Crystals with the rock-salt structure: Fermi velocity, lattice parameter a and density of states near the Fermi level

The table below gives the Fermi velocity, lattice parameter a and density of states near the Fermi level of 7 crystals with the rock-salt structure, calculated with WC in SIESTA 5.4.2.

```
crystal  mean Fermi velocity (×10⁵ m/s)  a (Å)  DOS within 0.2 eV of the Fermi level (states/eV per atom)
ZrN                                10.4  4.570                                                        0.3
InSe                                8.4  5.868                                                        0.5
AuBr                                4.5  5.683                                                        0.4
TaAs                                6.0  5.226                                                        0.8
NbAs                                5.2  5.256                                                        0.9
TaC                                 9.7  4.454                                                        0.3
SiC                                 5.2  4.058                                                        0.2
```

- At 5.868 Å, the lattice parameter a of InSe is the largest in the set. At the other end is SiC, with 4.058 Å.
- As a rule, the density of states near the Fermi level is higher where the lattice parameter a is larger, though the trend is not strict.
- For InSe and NbAs, the relation is reversed. The lattice parameter a of InSe is larger (5.868 Å against 5.256 Å), but its density of states near the Fermi level is lower (0.5 states/eV per atom against 0.9 states/eV per atom).